### Surface energy and mean nearest-neighbour distance of films with (111) faces

The table lists surface energy and mean nearest-neighbour distance for 17 films with (111) faces, calculated with CHGNet 0.3.0 in the chgnet package.

| crystal | crystal structure | film | surface energy (J/m²) | mean nearest-neighbour distance (Å) |
|---|---|---|---|---|
| Cu2O(111) | Pn-3m | 5.0 Å | 0.508 | 1.8332 |
| Co(111) | fcc | 10.0 Å | 1.345 | 2.4325 |
| YSn3(111) | Cu3Au type | 10.7 Å | 0.333 | 3.1935 |
| Ti(111) | fcc | 14.2 Å | 0.613 | 2.8057 |
| Fe3Ni(111) | Cu3Au type | 4.1 Å | 1.187 | 2.5185 |
| Cs2PtI6(111) | Fm-3m | 13.0 Å | 0.021 | 3.0201 |
| Tb3Al(111) | Cu3Au type | 5.5 Å | 0.565 | 3.1674 |
| Ni3Pd(111) | Cu3Au type | 8.4 Å | 1.391 | 2.5054 |
| Ru(111) | fcc | 15.2 Å | 1.628 | 2.6395 |
| Sn(111) | fcc | 8.2 Å | 0.209 | 3.2990 |
| K2S(111) | antifluorite | 8.6 Å | 0.102 | 3.2505 |
| Mo(111) | bcc | 4.6 Å | 2.482 | 2.5186 |
| Ni(111) | fcc | 4.0 Å | 1.833 | 2.4400 |
| Pd3Sn(111) | Cu3Au type | 13.8 Å | 0.635 | 2.8056 |
| Ir(111) | fcc | 6.6 Å | 1.674 | 2.6944 |
| ScPt3(111) | Cu3Au type | 9.2 Å | 0.951 | 2.7773 |
| Fe(111) | bcc | 9.8 Å | 1.720 | 2.3896 |

The largest value of mean nearest-neighbour distance is found for Sn(111), the smallest for Cu2O(111). The two values are 3.2990 Å and 1.8332 Å. On the whole, mean nearest-neighbour distance decreases as surface energy increases. Entries with a higher surface energy mostly show a smaller mean nearest-neighbour distance. The tendency does not hold for Ir(111) compared with Cu2O(111). Although the surface energy of Ir(111) is higher (1.674 J/m² against 0.508 J/m²), its mean nearest-neighbour distance, 2.6944 Å, is larger than the 1.8332 Å of Cu2O(111).